## Computed maximum gap near the Fermi level, distance to the site's neighbours and change in volume per atom: point defects in crystals that contain phosphorus

The table lists maximum gap near the Fermi level, distance to the site's neighbours and change in volume per atom for 19 point defects in crystals that contain phosphorus, calculated with LDA in CP2K.

| crystal | crystal structure | defect | max. gap near the Fermi level (eV) | mean distance to neighbours (Å) | change in volume (%) |
|---|---|---|---|---|---|
| Ga3B4P7 | I-4m2 | 12.5% Sn | 0.262 | 2.42 | 5.65 |
| ZnSiP2 | I-42d | 25% Sn | 1.178 | 2.45 | 4.38 |
| Al2Ga3As2P3 | R3m | In-doped, cell of 30 atoms | 1.014 | 2.55 | 1.54 |
| Ga2AsP | Cm | 5.56% Sn | 0.907 | 2.53 | 1.43 |
| ZnGeP2 | I-42d | In-doped, cell of 40 atoms | 1.101 | 2.50 | 1.42 |
| MgSnAsP | I2_12_12_1 | Bi-doped, cell of 32 atoms | 0.306 | 2.72 | 1.29 |
| AlP | zinc blende | 6.25% Br | 1.054 | 2.74 | 1.06 |
| SiPCl | Cc | Br-doped, cell of 30 atoms | 0.506 | 2.26 | 0.58 |
| AlGaIn2P4 | P-4m2 | 25% Sn | 1.067 | 2.52 | 0.43 |
| Ga7As2P5 | R3m | Si-doped, cell of 42 atoms | 0.857 | 2.35 | 0.30 |
| Al3Ga2As3P2 | Cm | 25% S | 1.180 | 2.42 | 0.13 |
| GaAlP2 | Pm | 12.5% Zn | 1.315 | 2.33 | -0.34 |
| AlGaAsP | Pmm2 | 12.5% Zn | 1.113 | 2.37 | -0.34 |
| AlInP2 | R3m | Hg-doped, cell of 28 atoms | 1.069 | 2.49 | -0.46 |
| Al5AsP4 | R3m | S-doped, cell of 30 atoms | 1.200 | 2.41 | -0.49 |
| Al4AsP3 | Pm | 12.5% Zn | 1.537 | 2.36 | -0.57 |
| Ga4InP5 | R3m | 25% Zn | 0.770 | 2.34 | -0.88 |
| ZnAlPS | R3m | B-doped, cell of 64 atoms | 1.800 | 2.01 | -1.31 |
| AlBPN | P-6m2 | 25% Ti, +1.5% biaxial strain in the (0001) plane | 0.497 | 1.89 | -5.72 |

Where the change in volume per atom is larger, the distance to the site's neighbours is usually larger too. Ga3B4P7 with 12.5% Sn does not fit this trend. Its change in volume per atom is larger than that of AlP with 6.25% Br (5.65 % against 1.06 %), yet its distance to the site's neighbours is smaller (2.42 Å against 2.74 Å). Among the 11 crystals that contain aluminium, the mean change in volume per atom is -0.55 %. Among the others it is 1.77 %.